The table lists the net spin moment per atom, Fermi velocity and formation energy of 15 crystals that contain copper, calculated with PBE in Quantum ESPRESSO.

\begin{tabular}{lrrr}
\hline
crystal & net moment per atom (μB) & mean Fermi velocity (×10⁵ m/s) & formation energy (eV/atom) \\
\hline
CoCu (WC type) & 0.8 & 3.231 & 0.16 \\
CoNi2Cu (F-43m) & 0.7 & 1.904 & 0.15 \\
FeCu3 (P4/mmm) & 0.7 & 4.441 & 0.08 \\
MnAlInCu (P4mm) & 0.7 & 4.390 & -0.02 \\
MnZnAlCu (P4mm) & 0.6 & 4.637 & -0.14 \\
VCuS2 (P-3m1) & 0.5 & 1.275 & -0.55 \\
CoCuAg2 (P-6m2) & 0.4 & 4.291 & 0.30 \\
AlCoCu (P3m1) & 0.4 & 2.502 & -0.01 \\
CoCu3 (P4/mmm) & 0.4 & 3.053 & 0.18 \\
FeCuRe2 (Pmm2) & 0.4 & 3.649 & 0.22 \\
CoCuHg2 (P4/mmm) & 0.3 & 2.806 & 0.38 \\
VCoCu (I4mm) & 0.3 & 1.194 & 0.01 \\
CuHg2Ru (P4/mmm) & 0.3 & 3.978 & 0.45 \\
AlNiCuRu (F-43m) & 0.2 & 1.939 & -0.15 \\
Al2CoCu (P4/mmm) & 0.1 & 5.254 & -0.39 \\
\hline
\end{tabular}

No clear relation between the net spin moment per atom and the Fermi velocity is apparent in the table. The highest and lowest values of the Fermi velocity are those of Al2CoCu (5.254 ×10⁵ m/s) and VCoCu (1.194 ×10⁵ m/s).